## Table of volume per atom and formation energy for crystals of three elements

This table gives calculated volume per atom and formation energy for 7 crystals of three elements. The method is PBEsol, and the program is SIESTA 5.4.2.

\begin{tabular}{lrrr}
\hline
crystal & structure & volume per atom (Å³) & formation energy (eV/atom) \\
\hline
Mg5CdO6 & P4/mmm & 10.3 & -2.52 \\
HfTiN2 & P-6m2 & 10.4 & -2.10 \\
Hf6TaC7 & R-3m & 12.1 & -1.03 \\
La3Au4Sn4 & Immm & 24.4 & -0.75 \\
CaHgBi & half-Heusler & 30.3 & -0.48 \\
Nb2AlCu & Pmmm & 15.5 & -0.11 \\
Ti3Si3C5 & Cm & 10.2 & -0.10 \\
\hline
\end{tabular}

The volume per atom ranges from 10.2 Å³ for Ti3Si3C5 to 30.3 Å³ for CaHgBi. The volume per atom does not follow the formation energy in any clear way within this set.